## Calculated maximum gap near the Fermi level and defect formation energy for point defects in crystals that contain magnesium

Below are the maximum gap near the Fermi level and defect formation energy of 17 point defects in crystals that contain magnesium. The calculations used LDA as implemented in Quantum ESPRESSO.

| crystal | crystal structure | defect | max. gap near the Fermi level (eV) | defect formation energy (eV) |
|---|---|---|---|---|
| MgZnO2 | R-3m | Mg-on-Zn antisite, cell of 28 atoms | 3.05 | -3.02 |
| Mg2SiGeN4 | Pc | Si-on-Ge antisite, cell of 32 atoms | 3.65 | -2.52 |
| MgZn2CdO4 | P3m1 | Zn-on-Cd antisite, cell of 32 atoms | 0.70 | -1.18 |
| MgO2 | Pa-3 | Li interstitial, cell of 25 atoms | 2.20 | 1.54 |
| MgHgSe2 | P3m1 | Se vacancy (next to 3 Hg and 1 Mg), cell of 35 atoms | 0.85 | 1.78 |
| MgZn4CdO6 | P3m1 | O vacancy (site 1 of 6), cell of 35 atoms | 1.13 | 2.04 |
| MgTe | zinc blende | Cu interstitial, cell of 33 atoms | 2.03 | 2.36 |
| MgO | P4_2/mnm | Mg interstitial, cell of 33 atoms | 2.77 | 2.50 |
| MgZnCd4Se6 | Pm | Se vacancy (site 2 of 6), cell of 23 atoms | 1.28 | 2.73 |
| MgGa2O4 | spinel | Ga-on-Mg antisite, cell of 28 atoms | 3.03 | 3.74 |
| MgZnF4 | Cmmm | Zn-on-Mg antisite, cell of 24 atoms | 4.39 | 3.87 |
| MgGaInO4 | R3m | Ga interstitial, cell of 29 atoms | 1.45 | 4.60 |
| Mg3Zn5O8 | Amm2 | O vacancy (site 5 of 5), cell of 31 atoms | 1.92 | 4.69 |
| Mg3Zn2CdO6 | P3m1 | O vacancy (next to 1 Mg and 3 Zn), cell of 35 atoms | 0.56 | 4.99 |
| Mg4CdCuO6 | P2/m | O vacancy (site 4 of 4), cell of 23 atoms | 0.26 | 5.23 |
| Mg3ZnO4 | R-3m | Zn vacancy, cell of 31 atoms | 3.91 | 5.68 |
| Mg2AlGa3O8 | Imm2 | Ga vacancy (4-fold site), cell of 27 atoms | 3.02 | 10.67 |

The defect formation energy ranges from -3.02 eV for the Mg-on-Zn antisite in MgZnO2 to 10.67 eV for the Ga vacancy in Mg2AlGa3O8. In this table the defect formation energy and the maximum gap near the Fermi level show no clear relation. The mean defect formation energy is 6.34 eV among the 3 crystals that contain gallium and 2.19 eV among the rest.